For 16 crystals of space group P3m1 that contain nitrogen I computed the Young's modulus and lattice parameter a with PBEsol in GPAW, and the results are collected in the table below. The mean atomic mass column comes straight from the chemical formula rather than from the calculations.

```
crystal,Young's modulus (GPa),mean atomic mass (u),a (Å)
Al3AsPN,100.45,33,3.6607
Al3P2N,124.00,26,3.6086
ScIn2N3,130.27,53,3.4971
YAlN2,116.61,36,3.4533
AlIn3N4,162.32,53,3.4219
MgSnN2,148.90,43,3.4158
ZnSnN2,158.99,53,3.3748
ScAlN2,168.53,25,3.3355
InAlN2,188.98,42,3.3081
MgGeN2,181.96,31,3.2130
YScAlN3,311.87,34,3.1784
ZrWN,321.97,96,3.1295
ZnSiN2,242.41,30,3.0468
TaWN,277.65,126,3.0401
TiWN,367.16,82,2.9804
B2PN,448.97,17,2.8763
```

There is a general tendency for the lattice parameter a to be smaller where the Young's modulus is higher, with some exceptions. One pair that goes against the trend is YScAlN3 and ZnSiN2. The Young's modulus is 311.87 GPa for YScAlN3 and 242.41 GPa for ZnSiN2, while the lattice parameter a is 3.1784 Å and 3.0468 Å, so the lattice parameter a of YScAlN3 is larger despite its higher Young's modulus. A further case that does not fit is ZrWN compared with TaWN: even with the higher Young's modulus of the two, 321.97 GPa against 277.65 GPa, ZrWN shows a larger lattice parameter a of 3.1295 Å, while TaWN sits at 3.0401 Å. The 3 crystals that contain tungsten have a mean Young's modulus of 322.26 GPa, against 191.10 GPa for the rest.